### Crystals that contain tin compared by effective electron mass and minimum direct gap

For 11 crystals that contain tin, the effective electron mass and minimum direct gap below were calculated with WC in GPAW. The structures were relaxed beforehand with PBEsol. The mean atomic mass is not a calculated result but follows from the formula.

| crystal | mean atomic mass (u) | electron mass (mₑ) | minimum direct gap (eV) |
|---|---|---|---|
| Si3SnSe8 (P-4) | 69.56 | 0.40 | 1.569 |
| ZnSnPbCl6 (P312) | 67.11 | 0.33 | 1.565 |
| Ba2TiSnO6 (Amm2) | 53.72 | 0.41 | 2.655 |
| GeSnS4 (I-4) | 53.26 | 0.35 | 2.016 |
| Si2SnPbO8 (Imm2) | 42.51 | 0.21 | 1.036 |
| SiGeSn2O8 (Cmmm) | 38.84 | 0.23 | 1.399 |
| Si2SnO6 (C222) | 30.10 | 1.21 | 3.328 |
| Si3SnO8 (C2) | 27.58 | 0.78 | 3.564 |
| Si7SnC8 (P3m1) | 25.71 | 0.39 | 2.406 |
| Li4Ti2SiSnO10 (P-4m2) | 23.90 | 2.22 | 3.371 |
| SnC3O8 (C2) | 23.56 | 0.70 | 2.889 |

- The effective electron mass is largest for Li4Ti2SiSnO10 (2.22 mₑ) and smallest for Si2SnPbO8 (0.21 mₑ).
- Minimum direct gap and effective electron mass mostly rise together here.
- GeSnS4 runs against this: its minimum direct gap is larger than that of Si3SnSe8 (2.016 eV against 1.569 eV), but its effective electron mass is smaller (0.35 mₑ against 0.40 mₑ).
- Si2SnO6 and Li4Ti2SiSnO10 have nearly the same minimum direct gap (3.328 eV and 3.371 eV) but clearly different effective electron mass: 1.21 mₑ against 2.22 mₑ.